### Formation energy, density, lattice parameter a and band gap calculated for crystals of space group Fm-3m that contain bromine

For 10 crystals of space group Fm-3m that contain bromine, the formation energy, density, lattice parameter a and band gap were obtained from r2SCAN calculations in VASP and are collected in the following table.

| crystal | formation energy (eV/atom) | density (g/cm³) | a (Å) | band gap (eV) |
|---|---|---|---|---|
| K2PtBr6 | −1.2790 | 4.485 | 10.369 | 1.31 |
| K2SeBr6 | −1.1300 | 3.668 | 10.485 | 1.87 |
| Rb2SeBr6 | −1.1745 | 4.040 | 10.624 | 1.95 |
| Na2CuPbBr6 | −1.0875 | 4.134 | 10.855 | 0.00 |
| Cs2SeBr6 | −1.2210 | 4.258 | 10.874 | 2.10 |
| Rb2CuPbBr6 | −1.3445 | 4.655 | 10.954 | 0.00 |
| CsRbCd2Br6 | −1.5559 | 4.536 | 11.055 | 1.43 |
| Na3YBr6 | −1.9005 | 3.063 | 11.138 | 3.83 |
| Cs2NaLaBr6 | −2.2434 | 3.876 | 11.584 | 4.59 |
| K3SbBr6 | −1.5013 | 2.972 | 11.710 | 3.17 |

On the whole, crystals with a higher formation energy are found to have a smaller lattice parameter a. This tendency does not hold for Na2CuPbBr6 and K2PtBr6. Although Na2CuPbBr6 has the higher formation energy of the two (−1.0875 eV/atom against −1.2790 eV/atom), its lattice parameter a, 10.855 Å, is larger than that of K2PtBr6, 10.369 Å. For the 3 crystals that contain selenium, the lattice parameter a averages 10.661 Å, against 11.095 Å for all other entries. Of all entries, K3SbBr6 shows the largest lattice parameter a (11.710 Å) and K2PtBr6 the smallest (10.369 Å). The lattice parameter a rises consistently along the series K2SeBr6 10.485 Å, Rb2SeBr6 10.624 Å, Cs2SeBr6 10.874 Å, in which one element is exchanged for the one below it in the same group. These calculations do not reveal whether each of the crystals can be produced. Several of them have so far been described only on paper.